### Computed values of mean nearest-neighbour distance and effective hole mass for crystals of three elements

Calculations with r2SCAN in VASP give the mean nearest-neighbour distance and effective hole mass listed below for 9 crystals of three elements.

```
crystal                    mean nearest-neighbour distance (Å)  hole mass (mₑ)
AlGa5Sb6 (C222)                                          2.658             0.1
Sr3GeSe4 (Pm-3m)                                         3.077             0.2
Li2CO3 (P6_3/mmc)                                        1.607             1.5
LiNbO2 (P6_3/mmc)                                        2.116             0.7
Si4Ge5Sn (I-4)                                           2.423             0.1
CaLiH3 (cubic perovskite)                                1.954             0.3
Mg8SiGe3 (Pm-3m)                                         2.748             0.2
Li6SeS2 (I4/mmm)                                         2.489             0.7
YNbO4 (P-4m2)                                            2.093             1.4
```

Among the crystals listed, 3 contain oxygen. Their mean effective hole mass is 1.2 mₑ, compared with 0.3 mₑ for the rest. As a general tendency, the mean nearest-neighbour distance is smaller where the effective hole mass is larger. The tendency does not hold for every pair. For Sr3GeSe4, the effective hole mass is larger than for AlGa5Sb6 (0.2 mₑ and 0.1 mₑ), but the mean nearest-neighbour distance is larger (3.077 Å and 2.658 Å).